### Table of volume per atom and density for crystals that contain selenium

For 9 crystals that contain selenium, the volume per atom and density were calculated with r2SCAN in the unnamed code and are given in the table. The mean atomic mass column follows directly from the formula, not from the calculations.

```
crystal,structure,volume per atom (Å³),density (g/cm³),mean atomic mass (u)
Mg2SeS,R3m,24.4,2.7,39.9
Na3SbSe2S2,Fmm2,25.1,3.4,51.6
CaSeO4,I4_1/a,12.4,4.1,30.5
Sr2SeSO6,P-1,14.7,4.3,38.2
Sc2GeTe3Se,Imm2,28.0,5.3,89.2
TiSe2,P2_1/c,21.0,5.4,68.6
Na2Ag2TeSe,P4mm,23.7,5.5,78.0
Na2AgAuTeSe,Pmm2,23.5,6.6,92.9
Cd2Pb2Te3Se,Pmmm,30.2,7.6,137.6
```

The mean atomic mass mostly increases along with the volume per atom. An exception is Na3SbSe2S2: its volume per atom is larger than that of Na2AgAuTeSe (25.1 Å³ against 23.5 Å³), yet its mean atomic mass is lower (51.6 u against 92.9 u). Averaged over the 4 crystals that contain tellurium, the volume per atom is 26.4 Å³. Over the other crystals it is 19.5 Å³.